### Overview of the calculated mean nearest-neighbour distance and effective electron mass of crystals that contain silicon

Listed below are the mean nearest-neighbour distance and effective electron mass of 18 crystals that contain silicon, as calculated with r2SCAN in VASP 6.6.1. The mean atomic mass listed in the table is obtained from the formula alone, not from the calculations.

| crystal | structure | mean nearest-neighbour distance (Å) | electron mass (mₑ) | mean atomic mass (u) |
|---|---|---|---|---|
| Ti4PdPt3Si4 | P-43m | 2.532 | 0.55 | 83 |
| KLaSiS4 | P2_1/m | 2.391 | 1.69 | 48 |
| Si4GeSn | P3m1 | 2.391 | 0.30 | 51 |
| HfSiSe4 | I4_1/amd | 2.347 | 0.22 | 87 |
| SiGeSn2Se4S4 | C2 | 2.266 | 0.37 | 65 |
| Rb8SiGeO8 | P1 | 2.174 | 0.42 | 51 |
| La4Zr2SiO12 | R-3 | 2.037 | 2.47 | 50 |
| ZrSi2C3 | P3m1 | 1.934 | 0.47 | 31 |
| Ti5SiN8 | F-43m | 1.907 | 0.31 | 27 |
| ZrHf2SiO8 | P-42m | 1.893 | 2.15 | 50 |
| SnSiO4 | Pnc2 | 1.777 | 0.30 | 35 |
| MgZnSiGeO6 | Cc | 1.744 | 0.40 | 29 |
| SnSiO4 | P4_122 | 1.704 | 0.57 | 35 |
| ZrSiO4 | P-6m2 | 1.700 | 0.67 | 31 |
| SnSiO4 | Imm2 | 1.689 | 0.71 | 35 |
| SnSiO4 | P6_3 | 1.666 | 0.58 | 35 |
| TiSiO4 | P6_3mc | 1.649 | 2.96 | 23 |
| SiGeO4 | P6_3 | 1.630 | 0.54 | 27 |

A broad positive relation between mean atomic mass and mean nearest-neighbour distance is seen: the crystals with a higher mean atomic mass mostly show a larger mean nearest-neighbour distance. One deviation is seen for SnSiO4 (Imm2) compared with Ti5SiN8: the mean atomic mass is higher for SnSiO4 (Imm2) (35 u) than for Ti5SiN8 (27 u), whereas the mean nearest-neighbour distance of SnSiO4 (Imm2) (1.689 Å) is smaller than that of Ti5SiN8 (1.907 Å). The mean nearest-neighbour distance of Si4GeSn is 2.391 Å, that of ZrHf2SiO8 is 1.893 Å, although their mean atomic masses are close, at 51 u and 50 u.